We calculated minimum direct gaps for 6 crystals of space group I-42d with QSGW, running VASP. The values follow. Before these calculations, all structures had been relaxed with r2SCAN. Mean atomic mass needs no calculation and is derived from the formula.

| crystal | minimum direct gap (eV) | mean atomic mass (u) |
|---|---|---|
| LiYS2 | 5.46 | 39.99 |
| LiInS2 | 4.21 | 46.47 |
| SiS2 | 5.10 | 30.74 |
| SiSe2 | 4.08 | 62.01 |
| LiAlS2 | 5.73 | 24.51 |
| LiGaS2 | 5.37 | 35.20 |

- Broadly, minimum direct gap falls as mean atomic mass rises.
- An exception is LiYS2. Its mean atomic mass, 39.99 u, is higher than that of SiS2, 30.74 u, but its minimum direct gap, 5.46 eV, is larger than the 5.10 eV of SiS2.
- For LiAlS2 5.73 eV, LiGaS2 5.37 eV, LiInS2 4.21 eV, which differ only in one element from the same group, the minimum direct gap falls steadily.
- LiAlS2 has the largest minimum direct gap in the table, 5.73 eV. The smallest belongs to SiSe2, with 4.08 eV.